We calculated the maximum gap near the Fermi level, change in volume per atom and distance to the site's neighbours for 15 point defects in crystals that contain selenium and collected the results in the table below. The method was GFN1-xTB, and the program was tblite 0.8.0.

```json
[
  {"crystal": "WMoSe4", "crystal structure": "P-3m1", "defect": "Cl-doped, cell of 36 atoms", "max. gap near the Fermi level (eV)": 0.219, "change in volume (%)": 0.429, "mean distance to neighbours (Å)": 2.845},
  {"crystal": "ZrSe2", "crystal structure": "Pca2_1", "defect": "Y-doped, cell of 24 atoms", "max. gap near the Fermi level (eV)": 0.222, "change in volume (%)": 0.573, "mean distance to neighbours (Å)": 2.845},
  {"crystal": "WMoSe2S2", "crystal structure": "P-6m2", "defect": "N-doped, cell of 24 atoms", "max. gap near the Fermi level (eV)": 0.332, "change in volume (%)": -1.439, "mean distance to neighbours (Å)": 2.007},
  {"crystal": "WMoSeS3", "crystal structure": "P3m1", "defect": "V-doped, cell of 24 atoms", "max. gap near the Fermi level (eV)": 0.378, "change in volume (%)": -2.548, "mean distance to neighbours (Å)": 2.380},
  {"crystal": "W4SeS7", "crystal structure": "Cm", "defect": "14.3% P", "max. gap near the Fermi level (eV)": 0.467, "change in volume (%)": -2.847, "mean distance to neighbours (Å)": 2.470},
  {"crystal": "MoSe2", "crystal structure": "P6_3/mmc", "defect": "As-doped, cell of 24 atoms", "max. gap near the Fermi level (eV)": 0.548, "change in volume (%)": -3.814, "mean distance to neighbours (Å)": 2.618},
  {"crystal": "ZrSeS", "crystal structure": "Imma", "defect": "Cl-doped, cell of 24 atoms", "max. gap near the Fermi level (eV)": 0.645, "change in volume (%)": 0.780, "mean distance to neighbours (Å)": 2.830},
  {"crystal": "WMoSe3S", "crystal structure": "Cm", "defect": "P-doped, cell of 24 atoms", "max. gap near the Fermi level (eV)": 0.759, "change in volume (%)": -1.035, "mean distance to neighbours (Å)": 2.462},
  {"crystal": "WSe2", "crystal structure": "P6_3/mmc", "defect": "I-doped, cell of 24 atoms", "max. gap near the Fermi level (eV)": 0.785, "change in volume (%)": 2.631, "mean distance to neighbours (Å)": 2.889},
  {"crystal": "WMo2Se3S3", "crystal structure": "Cm", "defect": "16.7% P", "max. gap near the Fermi level (eV)": 0.841, "change in volume (%)": -1.809, "mean distance to neighbours (Å)": 2.474},
  {"crystal": "WSeS", "crystal structure": "Cm", "defect": "12.5% As", "max. gap near the Fermi level (eV)": 0.860, "change in volume (%)": -2.679, "mean distance to neighbours (Å)": 2.538},
  {"crystal": "Mo2SeS3", "crystal structure": "Cm", "defect": "12.5% Ta", "max. gap near the Fermi level (eV)": 0.967, "change in volume (%)": -2.166, "mean distance to neighbours (Å)": 2.476},
  {"crystal": "MoSeS", "crystal structure": "R3m", "defect": "8.33% Sb", "max. gap near the Fermi level (eV)": 1.082, "change in volume (%)": -1.988, "mean distance to neighbours (Å)": 2.867},
  {"crystal": "WMo2Se6", "crystal structure": "Cm", "defect": "S-doped, cell of 27 atoms", "max. gap near the Fermi level (eV)": 1.212, "change in volume (%)": -0.659, "mean distance to neighbours (Å)": 2.434},
  {"crystal": "W2SeS3", "crystal structure": "P3m1", "defect": "Te-doped, cell of 24 atoms", "max. gap near the Fermi level (eV)": 1.349, "change in volume (%)": 1.493, "mean distance to neighbours (Å)": 2.712}
]
```

Looking down the maximum gap near the Fermi level column, we found the largest value for Te-doped W2SeS3 (1.349 eV) and the smallest for Cl-doped WMoSe4 (0.219 eV). Sorting the crystals by maximum gap near the Fermi level did not put the change in volume per atom in any clear order.